# Table of mean nearest-neighbour distance, layer spacing and energy above the bulk for sheets that contain germanium

The table lists 12 sheets that contain germanium. For each one it gives the mean nearest-neighbour distance, layer spacing and energy above the bulk. All values were calculated with rev-vdW-DF2 in VASP 6.6.1.

| crystal | form | mean nearest-neighbour distance (Å) | layer spacing (Å) | energy above the bulk (J/m²) |
|---|---|---|---|---|
| GeC | 4 layers | 1.8664 | 3.608 | 0.3 |
| GeSnSe3S | 2 layers | 2.5683 | 5.962 | 0.3 |
| GeTeSe | 3 layers | 2.7005 | 6.399 | 0.4 |
| CdGeSe2 | 4 layers | 2.6060 | 7.783 | 0.4 |
| YbGePI | 2 layers | 2.7659 | 8.011 | 0.5 |
| Ge3TeSeS | 2 layers | 2.6361 | 10.943 | 1.1 |
| Ge2PBr | 2 layers | 2.5005 | 11.008 | 0.3 |
| GaGeSbTe4 | 2 layers | 2.9136 | 13.285 | 0.4 |
| Ge2Bi3SbTe8 | 2 layers | 3.0147 | 13.834 | 0.3 |
| Ge2Sb4Te5S3 | 2 layers | 2.7858 | 13.845 | 0.4 |
| ScGe2SbSe5 | 2 layers | 2.7601 | 16.087 | 0.5 |
| Ge2Bi2Se5 | 2 layers | 2.8460 | 16.261 | 0.3 |

GeC has the smallest mean nearest-neighbour distance of all entries. Ge2Bi3SbTe8 has the largest mean nearest-neighbour distance. As a rule, a larger mean nearest-neighbour distance comes with a larger layer spacing. There may be exceptions. Take GeTeSe and Ge2PBr. The mean nearest-neighbour distance of GeTeSe is larger (2.7005 Å vs. 2.5005 Å), but its layer spacing is smaller (6.399 Å vs. 11.008 Å). This goes against the trend. YbGePI and Ge2Sb4Te5S3 have almost the same mean nearest-neighbour distance, 2.7659 Å and 2.7858 Å. Their layer spacing differs clearly: 8.011 Å for YbGePI, 13.845 Å for Ge2Sb4Te5S3.